## Crystals that contain tin and their calculated effective hole mass, maximum zone-centre phonon frequency without LO shift, refractive index and minimum optical phonon frequency

The table lists the effective hole mass, maximum zone-centre phonon frequency without LO shift, refractive index and minimum optical phonon frequency of 6 crystals that contain tin. All values were calculated with PBE in VASP.

```
crystal    structure  hole mass (mₑ)  max. phonon at Γ, no LO shift (cm⁻¹)  long-wavelength refractive index  min. optical phonon at Γ (cm⁻¹)
MgCdSn2O6         R3             2.3                                 589.0                             2.102                            111.0
ZrTiSn2O6       Pmm2             0.5                                 778.8                             2.500                            −45.7
TiSnPb2O6        R3m             0.9                                 739.4                             2.576                            −90.1
SnPbBi2O6        R-3             1.2                                 560.0                             2.411                             59.3
ZrSnO4          Cmmm             1.8                                 722.0                             2.177                            128.5
ZrSnPb2O6       Pmm2             0.7                                 721.0                             2.427                            −73.4
```

Crystals with a higher refractive index mostly have a higher maximum zone-centre phonon frequency without LO shift as well. TiSnPb2O6 and ZrTiSn2O6 form an exception. TiSnPb2O6 has the higher refractive index of the two, with 2.576 against 2.500. Its maximum zone-centre phonon frequency without LO shift, however, is lower, with 739.4 cm⁻¹ against 778.8 cm⁻¹. ZrTiSn2O6 has the highest maximum zone-centre phonon frequency without LO shift in the table, at 778.8 cm⁻¹. SnPbBi2O6 has the lowest, at 560.0 cm⁻¹. The table lists imaginary phonon frequencies as negative numbers. Any negative entry therefore signals an imaginary mode. Such a mode tells us that the structure is not stable in this form.